### Computed substitution energy and distance to the site's neighbours for a set of sulfur-doped crystals that contain germanium

The table below gives the substitution energy and distance to the site's neighbours for 11 sulfur-doped crystals that contain germanium. All values were obtained from PBE calculations carried out in GPAW 26.7.0.

| crystal | crystal structure | defect | substitution energy (eV) | mean distance to neighbours (Å) |
|---|---|---|---|---|
| Si3Ge3N8 | Imm2 | S-doped, cell of 28 atoms | 3.489 | 2.26 |
| SiGe | wurtzite | S-doped, cell of 36 atoms | 1.329 | 2.46 |
| Ge5SnN8 | R-3m | S-doped, cell of 28 atoms | 1.238 | 2.35 |
| ZnGeN2 | R3m | S-doped, cell of 28 atoms | 0.712 | 2.36 |
| NaGe3P3 | Pmc2_1 | S-doped, cell of 28 atoms | 0.458 | 2.40 |
| Si2Ge3Sn | P3m1 | S-doped, cell of 24 atoms | 0.336 | 2.65 |
| GeSe | – | S-doped, sheet, cell of 36 atoms | -0.049 | 2.48 |
| GeBi2Te4 | – | S-doped, sheet, cell of 28 atoms | -0.120 | 2.76 |
| Ge2SnTe2Se | P3m1 | S-doped, cell of 24 atoms | -0.157 | 2.53 |
| Si2GeC | P3m1 | S-doped, cell of 36 atoms | -0.540 | 2.50 |
| Si4Ge3C | Pm | S-doped, cell of 32 atoms | -1.375 | 2.47 |

The substitution energy ranges from -1.375 eV for S-doped Si4Ge3C to 3.489 eV for S-doped Si3Ge3N8. A larger distance to the site's neighbours is, for most of the crystals, accompanied by a lower substitution energy. This trend is not without exceptions. S-doped Si2Ge3Sn has a larger distance to the site's neighbours than S-doped Si4Ge3C (2.65 Å against 2.47 Å), yet its substitution energy is higher (0.336 eV against -1.375 eV).